**Calculated density, lattice parameter a and minimum direct gap of crystals of space group I-4 that contain oxygen**

We calculated the density, lattice parameter a and minimum direct gap for 14 crystals of space group I-4 that contain oxygen with AM05 in VASP 6.6.1, and the results are listed below. The mean atomic mass in the table is not a result of the calculations. It follows directly from the chemical formula.

| crystal | density (g/cm³) | a (Å) | minimum direct gap (eV) | mean atomic mass (u) |
|---|---|---|---|---|
| ZnAgSbO4 | 5.15 | 5.1676 | 0.49 | 51 |
| SiGeO4 | 2.88 | 5.0372 | 4.68 | 27 |
| LuYV2O8 | 5.92 | 4.9989 | 2.55 | 41 |
| ZnAgAsO4 | 4.97 | 4.9916 | 1.37 | 45 |
| YV2InO8 | 5.27 | 4.9687 | 2.00 | 36 |
| YScV2O8 | 4.55 | 4.9402 | 2.46 | 30 |
| Ga2CdO4 | 5.17 | 4.9209 | 1.88 | 45 |
| Zr2TiGeO8 | 5.67 | 4.9113 | 3.43 | 36 |
| YV2GaO8 | 4.99 | 4.8253 | 1.83 | 32 |
| YV2AlO8 | 4.56 | 4.7929 | 2.03 | 29 |
| Hf2SiGeO8 | 8.13 | 4.7902 | 4.51 | 49 |
| BAsO4 | 3.50 | 4.5616 | 4.96 | 25 |
| BPO4 | 2.68 | 4.4262 | 7.55 | 18 |
| BNO4 | 3.02 | 4.0298 | 6.58 | 15 |

There is a tendency here: a higher mean atomic mass usually goes along with a smaller minimum direct gap. Here is one case that does not fit: the mean atomic mass is 49 u for Hf2SiGeO8 and 32 u for YV2GaO8, while the minimum direct gap is 4.51 eV for Hf2SiGeO8 and 1.83 eV for YV2GaO8, so Hf2SiGeO8 has the larger minimum direct gap of the two.

A further exception shows up when we compare Zr2TiGeO8 with YV2AlO8. Even though Zr2TiGeO8 has the higher mean atomic mass of the two (36 u versus 29 u), the minimum direct gap of Zr2TiGeO8 is larger, with 3.43 eV while YV2AlO8 reaches 2.03 eV. The largest minimum direct gap belongs to BPO4 (7.55 eV), and the smallest to ZnAgSbO4 (0.49 eV). We can split the table into two groups: 3 crystals that contain boron, with a mean minimum direct gap of 6.36 eV, and the rest, with a mean of 2.48 eV. For YV2AlO8 2.03 eV, YV2GaO8 1.83 eV, YV2InO8 2.00 eV, where one element moves down its group and the rest stays the same, the minimum direct gap does not follow a single direction.